# Calculated longitudinal speed of sound, shear modulus and maximum zone-centre phonon frequency without LO shift for crystals of space group Pmmm

The table lists the longitudinal speed of sound, shear modulus and maximum zone-centre phonon frequency without LO shift of 9 crystals of space group Pmmm, calculated with SevenNet-l3i5 in SevenNet.

| crystal | longitudinal speed of sound (km/s) | shear modulus (GPa) | max. phonon at Γ, no LO shift (cm⁻¹) |
|---|---|---|---|
| ZrTi2WO8 | 7.232 | 78 | 726.2 |
| Hf2SiGeO8 | 7.152 | 117 | 798.3 |
| Ti2TaNbAl12 | 6.157 | 36 | 340.6 |
| CoNiRu2 | 5.821 | 90 | 265.8 |
| Fe3Ni7PdPt | 5.582 | 82 | 291.4 |
| Al8Co3Ir5 | 5.416 | 79 | 444.0 |
| MnFe2Ni5Pt4 | 4.739 | 72 | 236.3 |
| MnFeNiPd | 4.459 | 46 | 223.0 |
| AlCuAgPt | 4.319 | 40 | 235.4 |

A higher longitudinal speed of sound mostly goes with a higher maximum zone-centre phonon frequency without LO shift in this table. Against this tendency, CoNiRu2 has a higher longitudinal speed of sound than Al8Co3Ir5 (5.821 km/s against 5.416 km/s) and still a lower maximum zone-centre phonon frequency without LO shift (265.8 cm⁻¹ against 444.0 cm⁻¹). The maximum zone-centre phonon frequency without LO shift ranges from 223.0 cm⁻¹ for MnFeNiPd to 798.3 cm⁻¹ for Hf2SiGeO8.